**Computed values of density of states near the Fermi level and maximum atomic spin moment for point defects in crystals that contain chromium**

Calculations with PBEsol in VASP yield the density of states near the Fermi level and maximum atomic spin moment of 11 point defects in crystals that contain chromium, which the table collects.

```
crystal,crystal structure,defect,DOS within 0.4 eV of the Fermi level (states/eV per atom),max. spin moment of an atom (μB)
Hf2CrCN2,P3m1,12.5% Pb,0.30,2.3
ZrTi2CrN4,Cm,"Ru-doped, cell of 32 atoms",0.33,1.9
Cr5P4I4,P3m1,"Cr vacancy (site 1 of 3), cell of 25 atoms",0.39,2.8
Cr2CuS4,spinel,"Li-doped, cell of 28 atoms",0.44,2.6
ZrTi3CrN5,I4mm,16.7% Sn,0.46,2.3
TiCrB4,P6/mmm,"Mg-doped, cell of 24 atoms",0.47,1.1
TaCrC2,R-3m,25% Mn,0.51,2.0
Cr2FeS4,spinel,"Cr vacancy, cell of 27 atoms",0.54,2.9
CrCo3Si4,R3,"Co vacancy, cell of 31 atoms",0.75,0.8
CrIr3,Cu3Au type,"V-doped, cell of 32 atoms",0.76,1.7
Cr2CoNiSb2,R3m,"Co-on-Cr antisite (next to 1 Co and 3 Ni), cell of 24 atoms",0.96,2.9
```

The density of states near the Fermi level ranges from 0.30 states/eV per atom for Hf2CrCN2 with 12.5% Pb to 0.96 states/eV per atom for the Co-on-Cr antisite in Cr2CoNiSb2. In this table, the maximum atomic spin moment and the density of states near the Fermi level are not related in any clear way. The mean density of states near the Fermi level is 0.36 states/eV per atom for the 3 crystals that contain nitrogen and 0.60 states/eV per atom for the others.